Crystals of space group R3m that contain carbon: calculated product of resistivity and mean free path and lattice parameter a

Below are product of resistivity and mean free path and lattice parameter a of 10 crystals of space group R3m that contain carbon. They come from PBEsol calculations run in VASP 6.6.1.

```
crystal,resistivity × mean free path (×10⁻¹⁶ Ω m²),a (Å)
NbSnC2,18.0,3.450
TaNbC2,10.6,3.391
Hf3CN,14.4,3.237
TiNbPC,17.0,3.222
TaSiC2,14.7,3.190
ZrTiCN,9.7,3.146
HfTiSiC,13.1,3.142
MoSiC2,18.9,3.092
HfVMoC2,16.9,3.089
TiNbMoC2,14.6,3.086
```

No clear pattern links the product of resistivity and mean free path to the lattice parameter a in this set. Of all entries, MoSiC2 has the largest product of resistivity and mean free path (18.9 ×10⁻¹⁶ Ω m²). ZrTiCN has the smallest (9.7 ×10⁻¹⁶ Ω m²).

Calculations of this kind do not show whether all of these crystals can be made. Some exist only on paper.